### Computed outward shift of the neighbours, defect formation energy and maximum shift of a host atom of selected point defects in crystals that contain nitrogen

The following entries cover 14 point defects in crystals that contain nitrogen. Their outward shift of the neighbours, defect formation energy and maximum shift of a host atom are calculated values, obtained with PET-MAD-S 1.6 in UPET.

| crystal | crystal structure | defect | mean outward shift of neighbours (Å) | defect formation energy (eV) | max. shift of a host atom (Å) |
|---|---|---|---|---|---|
| AlGaPN | Pmm2 | P-on-N antisite, −0.5% biaxial strain in the (001) plane, cell of 32 atoms | 0.30 | 0.384 | 0.33 |
| Hf8N5 | P-4m2 | N vacancy (site 4 of 4), cell of 25 atoms | 0.03 | 3.756 | 0.03 |
| AlGa3As2N2 | Cmm2 | Ga vacancy (site 2 of 2), cell of 31 atoms | 0.33 | 1.401 | 0.53 |
| Zr2HfCN2 | P3m1 | Zr vacancy (next to 6 N), cell of 23 atoms | 0.10 | 3.307 | 0.11 |
| Al4SbPN2 | Pm | P-on-Sb antisite, cell of 32 atoms | -0.20 | -1.793 | 0.29 |
| Zr2HfTi2N5 | Cm | Ti-on-Zr antisite (site 2 of 2), cell of 30 atoms | -0.05 | 0.027 | 0.06 |
| TaWN2 | P-6m2 | W vacancy, cell of 35 atoms | 0.09 | -2.653 | 0.13 |
| Ge2SiN4 | Imma | Ge-on-Si antisite, cell of 28 atoms | 0.07 | 2.595 | 0.08 |
| ZrHfTi2N4 | R-3m | Hf vacancy, cell of 31 atoms | 0.07 | 2.635 | 0.09 |
| Ta2W2MoN5 | P3m1 | Ta vacancy (site 1 of 2), cell of 39 atoms | 0.06 | -0.465 | 0.09 |
| Hf2TiCN2 | P-3m1 | Ti vacancy, cell of 23 atoms | 0.10 | 3.586 | 0.10 |
| TaNb2N3 | P-6m2 | Nb-on-Ta antisite, cell of 24 atoms | 0.01 | -0.049 | 0.01 |
| Ti8CN3 | P-4m2 | N vacancy (site 2 of 2), cell of 23 atoms | 0.02 | 4.985 | 0.05 |
| Nb2CN | Pmm2 | Nb vacancy (next to 4 C and 2 N), cell of 31 atoms | 0.11 | 5.120 | 0.18 |

- No crystal in the table exceeds the outward shift of the neighbours of the Ga vacancy in AlGa3As2N2, which is 0.33 Å, and none falls below that of the P-on-Sb antisite in Al4SbPN2, which is -0.20 Å.
- As a rule, though not without exceptions, the crystals whose outward shift of the neighbours is larger also have the larger maximum shift of a host atom.
- The tendency does not hold for the Ge-on-Si antisite in Ge2SiN4 and the P-on-Sb antisite in Al4SbPN2. With an outward shift of the neighbours of 0.07 Å, the Ge-on-Si antisite in Ge2SiN4 exceeds the P-on-Sb antisite in Al4SbPN2 (-0.20 Å), while its maximum shift of a host atom of 0.08 Å is smaller than the 0.29 Å of the P-on-Sb antisite in Al4SbPN2.

Defect energies are given for neutral defects, with atoms exchanged with the pure elements.